Below are calculated values of the Fermi velocity and density of states near the Fermi level for 12 crystals of four elements. The method throughout was rev-vdW-DF2, run in CP2K 2026.2. These runs used structures relaxed previously with PBEsol. The column of mean atomic mass comes from the chemical formula, not from the calculations.

| crystal | structure | mean Fermi velocity (×10⁵ m/s) | mean atomic mass (u) | DOS within 0.2 eV of the Fermi level (states/eV per atom) |
|---|---|---|---|---|
| ZrNbCN | R3m | 6.8 | 53 | 0.326 |
| ZrTaZnPt | P4mm | 3.8 | 133 | 0.905 |
| HfNbCN | R3m | 6.8 | 74 | 0.323 |
| CoRuSiGe | P4mm | 2.5 | 65 | 0.682 |
| ZrHfCN | R3m | 8.6 | 74 | 0.235 |
| HfSiCN | R3m | 6.5 | 58 | 0.253 |
| ZrTaZnIr | P4mm | 3.5 | 132 | 0.801 |
| ZrTaZnPd | P4mm | 3.5 | 111 | 0.973 |
| CuAgAuSn | P3m1 | 9.3 | 122 | 0.379 |
| ZnPdRuPb | P4mm | 4.9 | 120 | 0.423 |
| HfTaCN | R3m | 7.9 | 96 | 0.288 |
| SnGeSiC | Pmm2 | 8.7 | 58 | 0.259 |

By and large, the density of states near the Fermi level falls as the Fermi velocity rises. Crystals whose Fermi velocity is higher tend to have a density of states near the Fermi level that is lower. Compare CuAgAuSn and HfSiCN. Although CuAgAuSn has the higher Fermi velocity (9.3 ×10⁵ m/s, with 6.5 ×10⁵ m/s for HfSiCN), its density of states near the Fermi level is higher, at 0.379 states/eV per atom against 0.253 states/eV per atom. Averaged over the 4 crystals that contain zinc, the Fermi velocity is 3.9 ×10⁵ m/s. For the remainder the average is 7.1 ×10⁵ m/s.